### Calculated effective electron mass, Poisson's ratio and transverse speed of sound of crystals that contain oxygen

The table gives the effective electron mass, Poisson's ratio and transverse speed of sound calculated for 11 crystals that contain oxygen. The calculations were performed with VASP 6.6.1 at the PBE level.

| crystal | structure | electron mass (mₑ) | Poisson's ratio | transverse speed of sound (km/s) |
|---|---|---|---|---|
| CdPdO2 | Pmna | 0.555 | 0.4117 | 1.8 |
| SnSiO4 | F-43m | 0.470 | 0.4003 | 2.9 |
| Hf2SiSnO8 | I-4m2 | 0.540 | 0.3587 | 2.9 |
| MgZnO2 | Cmmm | 0.279 | 0.3570 | 3.0 |
| ScTaO4 | I-4m2 | 0.501 | 0.3508 | 3.1 |
| AlInCu2O4 | P2/m | 0.544 | 0.3328 | 3.1 |
| Mg2ZrHfO6 | P4/mmm | 0.233 | 0.3061 | 3.8 |
| LuAlGa2O6 | R3 | 0.304 | 0.3039 | 3.4 |
| LuAl2GaO6 | R3 | 0.361 | 0.2924 | 3.7 |
| Ba2TiSnO6 | Fm-3m | 0.464 | 0.2386 | 3.8 |
| Ca3ZnO4 | Pm-3m | 0.186 | 0.2332 | 4.3 |

A tendency for the effective electron mass to be smaller in crystals whose transverse speed of sound is higher can be seen in the table. A deviation is observed for AlInCu2O4 compared with SnSiO4. Its transverse speed of sound is higher (3.1 km/s against 2.9 km/s), but its effective electron mass (0.544 mₑ) is larger than that of SnSiO4 (0.470 mₑ). Of all entries, CdPdO2 shows the largest effective electron mass (0.555 mₑ) and Ca3ZnO4 the smallest (0.186 mₑ).